This table lists the maximum atomic spin moments of 11 crystals of three elements, which I calculated with PBEsol in SIESTA 5.4.2. All structures come from an earlier relaxation with PBE, and I used them as they were. Note on the mean atomic mass: it is derived from the formula, not from the calculations.

```
crystal,structure,mean atomic mass (u),max. spin moment of an atom (μB)
MnZnSe2,R3m,69.56,4.519
CaMnSe2,I4_1/amd,63.24,4.412
VCrSe2,C2/m,65.22,3.669
NbMnAs2,P-3m1,74.42,3.056
Mn5Pt2Re,P4/mmm,106.38,3.004
FeNi9Pt2,Cmmm,81.19,2.973
FeNiPt,Cm,103.21,2.912
FeNi3B2,Fmm2,42.26,1.981
GeNi2O4,spinel,36.29,1.548
Ti2CoCu,P4/nmm,54.55,1.252
Ni9PdPt2,P4/mmm,85.40,0.739
```

In this table I see no clear relation between the maximum atomic spin moment and the mean atomic mass. The maximum atomic spin moment is largest for MnZnSe2, at 4.519 μB, and smallest for Ni9PdPt2, at 0.739 μB. Of the crystals in the table, 3 contain selenium. Their mean maximum atomic spin moment is 4.200 μB, while the others average 2.183 μB. Although NbMnAs2 (3.056 μB) and Mn5Pt2Re (3.004 μB) are close in maximum atomic spin moment, their mean atomic mass differs clearly, with 74.42 u for NbMnAs2 against 106.38 u for Mn5Pt2Re.